This table holds calculated maximum gap near the Fermi level and maximum atomic spin moment for 13 point defects in crystals that contain silver. I ran the calculations in VASP at the PBEsol level.

| crystal | crystal structure | defect | max. gap near the Fermi level (eV) | max. spin moment of an atom (μB) |
|---|---|---|---|---|
| Cu3AgI4 | P-43m | Cd-doped, cell of 32 atoms | 0.771 | 0.23 |
| AlAgSiO4 | I-4 | Ga-doped, cell of 35 atoms | 2.041 | 0.12 |
| AgReO4 | I4_1/a | Mo-doped, cell of 24 atoms | 1.691 | 0.14 |
| Cs2AgAuCl6 | I4/mmm | Se-doped, cell of 30 atoms | 0.746 | 0.46 |
| AgMo2BiO8 | I-4 | V-doped, cell of 24 atoms | 2.160 | 0.23 |
| AgGaS2 | I-42d | Ti-doped, cell of 32 atoms | 1.137 | 0.69 |
| LiAgCl2 | R-3m | Cl vacancy, cell of 27 atoms | 2.041 | 0.11 |
| RbKAlAgF6 | F-43m | K vacancy, cell of 39 atoms | 3.506 | 0.19 |
| Cs2AlAgCl6 | Fm-3m | Cs vacancy, cell of 39 atoms | 2.096 | 0.11 |
| CsAgBr2 | Cmcm | Te-doped, cell of 32 atoms | 1.518 | 0.20 |
| AgPS3 | C2/m | P interstitial, cell of 31 atoms | 0.810 | 0.16 |
| Ag3AsS3 | R3c | Si-doped, cell of 28 atoms | 0.633 | 0.11 |
| Na3AgS2 | Ibam | S-on-Ag antisite, cell of 24 atoms | 1.554 | 0.25 |

The maximum gap near the Fermi level ranges from 0.633 eV for Si-doped Ag3AsS3 to 3.506 eV for the K vacancy in RbKAlAgF6. Sorting the crystals by maximum gap near the Fermi level does not bring their maximum atomic spin moment into any recognisable order. The 3 crystals that contain aluminium have a mean maximum gap near the Fermi level of 2.548 eV, the others one of 1.306 eV.